## Work function, mean nearest-neighbour distance and surface energy calculated for films with (110) faces that contain germanium

For 19 films with (110) faces that contain germanium, the work function, mean nearest-neighbour distance and surface energy were obtained from PBEsol calculations in VASP and are collected in the following table.

| crystal | crystal structure | film | work function (eV) | mean nearest-neighbour distance (Å) | surface energy (J/m²) |
|---|---|---|---|---|---|
| WMoSi2Ge2(110) | C2/m | 12.0 Å | 4.98 | 2.579 | 2.1 |
| ZnCoRuGe(110) | F-43m | 8.2 Å | 4.85 | 2.471 | 1.8 |
| CoNiSiGe(110) | Pmm2 | 6.7 Å | 4.80 | 2.322 | 1.3 |
| NiPdSiGe(110) | Pmm2 | 7.0 Å | 4.79 | 2.412 | 1.0 |
| Ni2SiGe(110) | Pmm2 | 6.8 Å | 4.78 | 2.331 | 1.0 |
| NiSiGe(110) | half-Heusler | 9.8 Å | 4.77 | 2.354 | 1.1 |
| MnCo2Ge(110) | Heusler | 8.0 Å | 4.76 | 2.391 | 2.2 |
| NiIrSiGe(110) | Pmm2 | 6.8 Å | 4.75 | 2.376 | 1.2 |
| CoGe(110) | CsCl type | 10.2 Å | 4.72 | 2.424 | 0.8 |
| Ti2Si3Ge(110) | C222_1 | 6.0 Å | 4.72 | 2.497 | 1.9 |
| MnRh2Ge(110) | Heusler | 6.4 Å | 4.70 | 2.531 | 1.7 |
| CdCoNiGe(110) | P4mm | 8.0 Å | 4.57 | 2.440 | 1.3 |
| TiNbGe4(110) | F222 | 4.3 Å | 4.50 | 2.602 | 1.3 |
| WSiGe(110) | I4mm | 6.9 Å | 4.43 | 2.541 | 2.2 |
| GeBiTe2(110) | P2/m | 6.2 Å | 4.33 | 2.780 | 0.2 |
| In2Ge(110) | antifluorite | 4.8 Å | 4.27 | 2.911 | 0.6 |
| TiTaSi2Ge2(110) | F222 | 8.4 Å | 4.26 | 2.543 | 2.3 |
| LiPd2Ge(110) | Heusler | 10.6 Å | 4.20 | 2.545 | 1.0 |
| LaPtGe(110) | I4_1md | 7.5 Å | 3.60 | 2.643 | 1.1 |

In most cases, the mean nearest-neighbour distance is smaller where the work function is larger. An exception is found for WMoSi2Ge2(110) and CoGe(110). The work function of WMoSi2Ge2(110) is larger (4.98 eV against 4.72 eV), yet its mean nearest-neighbour distance is larger (2.579 Å against 2.424 Å). Among the crystals considered, In2Ge(110) has the largest mean nearest-neighbour distance, at 2.911 Å, while the smallest mean nearest-neighbour distance, 2.322 Å, is obtained for CoNiSiGe(110).